Crystals of space group C2/m that contain oxygen: band gaps

We calculated the band gaps of 16 crystals of space group C2/m that contain oxygen with r2SCAN in GPAW, and the results are listed below. The mean atomic mass is fixed by the formula, so it is not a calculated result like the rest.

| crystal | band gap (eV) | mean atomic mass (u) |
|---|---|---|
| Mg5ZnO6 | 4.467 | 24 |
| Ti3O5 | 0.000 | 28 |
| Cu2As2O7 | 0.686 | 35 |
| In2Si2O7 | 3.627 | 36 |
| LuYSi2O7 | 5.375 | 39 |
| NbNO | 2.001 | 41 |
| HfTiGe2O8 | 1.949 | 42 |
| HfGe3O8 | 2.667 | 44 |
| K2WO4 | 5.276 | 47 |
| Ca2HfSnO6 | 4.829 | 47 |
| IrRu3O8 | 0.000 | 52 |
| LaY5Ta2O14 | 4.053 | 53 |
| La4Y2O9 | 4.220 | 58 |
| Hf3SnO8 | 3.430 | 65 |
| Ir3RuO8 | 0.000 | 67 |
| HfCdO3 | 3.140 | 68 |

Compare IrRu3O8 with LaY5Ta2O14: the mean atomic mass is almost equal, 52 u against 53 u, while the band gap is 0.000 eV against 4.053 eV. The band gap does not follow the mean atomic mass in any obvious way across this set of crystals. The 3 crystals that contain yttrium have a mean band gap of 4.549 eV. The others average 2.467 eV.